Calculated with r2SCAN+rVV10 in the unnamed code: maximum atomic spin moment, distance to the site's neighbours and maximum gap near the Fermi level of 10 point defects in crystals that contain sulfur.

```
crystal   crystal structure                      defect  max. spin moment of an atom (μB)  mean distance to neighbours (Å)  max. gap near the Fermi level (eV)
SnS2                 P6_3mc  Li-doped, cell of 24 atoms                             0.392                            2.548                                 0.8
CrCuS2                  R3m  Sn-doped, cell of 28 atoms                             2.712                            2.666                                 0.4
ZnS                  P6_3mc  Cr-doped, cell of 36 atoms                             3.450                            2.374                                 1.2
HfS2              CdI2 type  Ba-doped, cell of 27 atoms                             0.279                            3.139                                 1.3
SnS                    Pnma  Ir-doped, cell of 32 atoms                             0.439                            2.390                                 0.4
Cu2AgPS4              I-42m  Mn-doped, cell of 32 atoms                             3.721                            2.329                                 1.0
Cu2SiS3              Cmc2_1  Cl-doped, cell of 36 atoms                             0.204                            2.551                                 0.6
SiS2                   Ibam  Fe-doped, cell of 48 atoms                             3.164                            2.199                                 1.2
CdS             zinc blende  Ir-doped, cell of 32 atoms                             1.563                            2.365                                 0.6
ZrS2              CdI2 type   W-doped, cell of 27 atoms                             1.105                            2.463                                 0.4
```

In this table, maximum gap near the Fermi level and distance to the site's neighbours show no clear relation.